### The effective electron mass and minimum direct gap of crystals that contain oxygen from calculation

The calculations used PBEsol as implemented in GPAW. They were carried out for 11 crystals that contain oxygen. The table gives the resulting effective electron mass and minimum direct gap. The calculations used structures relaxed earlier with PBE.

| crystal | structure | electron mass (mₑ) | minimum direct gap (eV) |
|---|---|---|---|
| ZnHgSn2O6 | R3 | 0.1 | 0.595 |
| Ge3SnO8 | Cmmm | 0.2 | 0.548 |
| Ba3ZrSn2O9 | Cmmm | 0.3 | 2.055 |
| K8SeO3 | Pm-3m | 0.4 | 1.358 |
| Ba2TeO | R-3m | 0.4 | 1.442 |
| ScGaO3 | R32 | 0.4 | 3.624 |
| SnSiO4 | P-3m1 | 0.4 | 1.633 |
| GeO2 | C222_1 | 0.5 | 3.271 |
| SiCO4 | I-4 | 0.6 | 7.106 |
| SnSiO4 | P6_3 | 0.6 | 2.975 |
| La2ScAlO6 | P-6m2 | 1.0 | 3.269 |

Crystals with a larger minimum direct gap mostly have a larger effective electron mass as well. Compare ScGaO3 with SnSiO4 (P6_3). ScGaO3 has the larger minimum direct gap of the two, 3.624 eV against 2.975 eV. Its effective electron mass is still smaller, 0.4 mₑ against 0.6 mₑ. This pair is an exception.

The mean minimum direct gap is 3.905 eV for the 3 crystals that contain silicon. For the rest it is 2.020 eV. GeO2 and La2ScAlO6 are close in minimum direct gap, with 3.271 eV and 3.269 eV. They are far apart in effective electron mass, with 0.5 mₑ and 1.0 mₑ. SiCO4 has the largest minimum direct gap of the table, 7.106 eV. Ge3SnO8 has the smallest, 0.548 eV.